# Results for crystals of space group P-3m1: density and volume per atom

Calculations with PBE in VASP 6.6.1 yield the density and volume per atom of the 9 crystals of space group P-3m1 in the table. No calculation is needed for the mean atomic mass, which follows from the formula. As PBE usually overestimates volumes slightly, the resulting densities are slightly too low.

```
crystal  density (g/cm³)  volume per atom (Å³)  mean atomic mass (u)
Cs3Ga                2.3                 85.55                   117
Cd3Se2               4.9                 33.60                    99
Y2ScAu               6.2                 28.19                   105
Li2Br3               3.5                 24.01                    51
ScAl5                2.8                 18.05                    30
Ga2SnO               6.5                 17.51                    69
BeSn2C2              5.4                 16.56                    54
Mg2BeS3              2.7                 15.94                    26
Mg2Si3N              2.7                 15.22                    24
```

The volume per atom and the mean atomic mass tend to increase together across the table. An exception is Li2Br3: its volume per atom is larger than that of Ga2SnO (24.01 Å³ against 17.51 Å³), yet its mean atomic mass is lower (51 u against 69 u). ScAl5 and BeSn2C2 form another exception. Although the volume per atom of ScAl5 is larger (18.05 Å³ against 16.56 Å³), its mean atomic mass is lower (30 u against 54 u).